## Computed minimum direct gap, mean nearest-neighbour distance and electron affinity across films that contain scandium

For 12 films that contain scandium, minimum direct gap, mean nearest-neighbour distance and electron affinity were calculated with VASP 6.6.1 at the PBEsol level, and the results are collected below.

| crystal | crystal structure | film | minimum direct gap (eV) | mean nearest-neighbour distance (Å) | electron affinity (eV) |
|---|---|---|---|---|---|
| Sc2AlIn2N5(100) | – | 9 Å, Al at the surface | 0.2 | 2.0206 | 4.42 |
| Sc2InN3(001) | Immm | 19.2 Å | 0.4 | 2.1852 | 3.32 |
| Sc3Ga2N5(110) | I4/mmm | 4.4 Å | 0.5 | 2.0959 | 3.37 |
| Sc2Ga3N5(110) | – | 8 Å, Sc at the surface | 0.6 | 2.0680 | 2.50 |
| ScAlN2(11-20) | – | 8 Å, Al at the surface | 0.8 | 2.0106 | 3.08 |
| ScInPN(11-20) | R3m | 7.5 Å | 1.3 | 2.1612 | 3.69 |
| Li2ScBiS4(010) | C2/m | 9.4 Å | 1.4 | 2.4770 | 3.91 |
| ScInN2(100) | C2/m | 13.7 Å | 2.0 | 2.2330 | 2.71 |
| ScTlSe2(11-20) | R-3m | 3.9 Å | 2.0 | 2.6976 | 3.60 |
| ScInO3(100) | C2/m | 5.7 Å | 2.0 | 2.0465 | 4.20 |
| ScTaO4(100) | I-4m2 | 5.9 Å | 2.4 | 1.9309 | 4.09 |
| ScGa3O6(0001) | – | 9 Å, Sc at the surface | 2.8 | 1.9185 | 1.31 |

In this table, mean nearest-neighbour distance and minimum direct gap show no clear relation to each other. Ranked by mean nearest-neighbour distance, ScTlSe2(11-20) stands at the top with 2.6976 Å and ScGa3O6(0001) at the bottom with 1.9185 Å.